## Computed bulk modulus, density, formation energy and shear modulus across crystals of three elements

We calculate bulk modulus, density, formation energy and shear modulus for 12 crystals of three elements with PET-OMat-S, using UPET 0.3.1, and list them below.

| crystal | bulk modulus (GPa) | density (g/cm³) | formation energy (eV/atom) | shear modulus (GPa) |
|---|---|---|---|---|
| Hf2Ta3C5 (R-3m) | 275.9 | 13.621 | -0.8101 | 187 |
| Hf3Ti5N4 (Amm2) | 191.9 | 8.447 | -1.3212 | 118 |
| Cu2PdRh3 (P-62m) | 187.9 | 10.933 | 0.0871 | 64 |
| LiPdPt3 (P2/m) | 173.9 | 15.588 | -0.3300 | 70 |
| TaNbSi2 (P4/mmm) | 144.6 | 7.961 | -0.1355 | 42 |
| Si8Ge3C5 (Cm) | 128.3 | 3.755 | 0.2110 | 85 |
| ZrTiAs2 (P3m1) | 116.4 | 6.305 | -1.0216 | 65 |
| ScNbSi4 (I4/mmm) | 108.8 | 3.917 | -0.1923 | 70 |
| ZnAg2Au (Pmm2) | 99.5 | 11.597 | -0.0948 | 22 |
| CaAg3Pt2 (P6/mmm) | 98.5 | 10.467 | -0.3112 | 41 |
| ScTaIn2 (Cmmm) | 96.8 | 9.077 | -0.0910 | 45 |
| In2AuSb3 (Imm2) | 40.2 | 6.391 | -0.0009 | 4 |

The shear modulus is highest for Hf2Ta3C5, at 187 GPa, and lowest for In2AuSb3, at 4 GPa. Across the table, bulk moduli and shear moduli mostly rise together. Not every pair follows the rule. The bulk modulus of Cu2PdRh3 is higher than that of Si8Ge3C5, 187.9 GPa against 128.3 GPa, yet its shear modulus, 64 GPa, is lower than that of Si8Ge3C5, 85 GPa.